# Calculated Fermi velocity and density of states near the Fermi level for crystals of space group R-3m

The table covers 9 crystals of space group R-3m. Its columns give the Fermi velocity and density of states near the Fermi level, computed with r2SCAN+SOC in the unnamed code. The geometries come from an earlier relaxation with r2SCAN. Mean atomic mass comes from the chemical formula alone. No calculation was needed for it.

| crystal | mean Fermi velocity (×10⁵ m/s) | DOS within 0.2 eV of the Fermi level (states/eV per atom) | mean atomic mass (u) |
|---|---|---|---|
| GaInSb2 | 8.918 | 0.526 | 107 |
| GaInAs2 | 7.585 | 0.516 | 84 |
| Ba2N | 3.159 | 0.514 | 96 |
| GaInP2 | 6.887 | 0.501 | 62 |
| Sc2AsTe | 4.658 | 0.466 | 73 |
| TaNbC2 | 7.637 | 0.331 | 74 |
| Sr2N | 5.191 | 0.287 | 63 |
| Ca2N | 5.285 | 0.261 | 31 |
| YZrN2 | 8.387 | 0.233 | 52 |

On the whole, a crystal with a higher density of states near the Fermi level also has a higher mean atomic mass. This is a tendency, not a law. GaInP2 is an exception. Its density of states near the Fermi level is higher than that of TaNbC2 (0.501 states/eV per atom against 0.331 states/eV per atom). Yet its mean atomic mass is lower: 62 u against 74 u.

Split the table in two. The 3 crystals that contain indium have a mean density of states near the Fermi level of 0.514 states/eV per atom. The others have a mean of 0.349 states/eV per atom. Going down a group gives a clean trend here: GaInP2 0.501 states/eV per atom, GaInAs2 0.516 states/eV per atom, GaInSb2 0.526 states/eV per atom. The density of states near the Fermi level increases each time. Of all the crystals here, GaInSb2 has the highest density of states near the Fermi level: 0.526 states/eV per atom. At the other end sits YZrN2, with 0.233 states/eV per atom.